**Crystals that contain titanium: calculated minimum direct gap and effective electron mass**

The following table gives the minimum direct gap and effective electron mass for 9 crystals that contain titanium. These values come from rSCAN calculations carried out in VASP. All structures used here were relaxed beforehand with PBE. Unlike the other columns, the mean atomic mass is derived from the formula rather than calculated.

```
crystal                    minimum direct gap (eV)  mean atomic mass (u)  electron mass (mₑ)
TiSiO4 (F-43m)                               4.602                 23.32                 4.2
ZrHf2TiO8 (Pmm2)                             2.665                 52.01                 1.4
TiO2 (P3_121)                                3.846                 26.62                 1.2
LaTi2TaO8 (I-4m2)                            3.021                 45.30                 1.1
Ba3HfTi2O9 (Amm2)                            2.902                 55.35                 0.9
SrTiO3 (cubic perovskite)                    2.535                 36.70                 0.6
Mg2ZrTiO6 (Amm2)                             3.567                 28.37                 0.5
ZrTiSn2O6 (Amm2)                             1.848                 47.25                 0.3
Mg2ZrTiO6 (P4/mmm)                           1.738                 28.37                 0.3
```

The largest minimum direct gap in the set belongs to TiSiO4, at 4.602 eV, while Mg2ZrTiO6 (P4/mmm) has the smallest minimum direct gap, at 1.738 eV. Where the effective electron mass is larger, the minimum direct gap is usually larger too.

Compared with Mg2ZrTiO6 (Amm2), ZrHf2TiO8 has a larger effective electron mass (1.4 mₑ against 0.5 mₑ) but a smaller minimum direct gap (2.665 eV against 3.567 eV), contrary to the trend. Crystals that contain zirconium, 4 in number, have a mean minimum direct gap of 2.454 eV, whereas the others have one of 3.381 eV.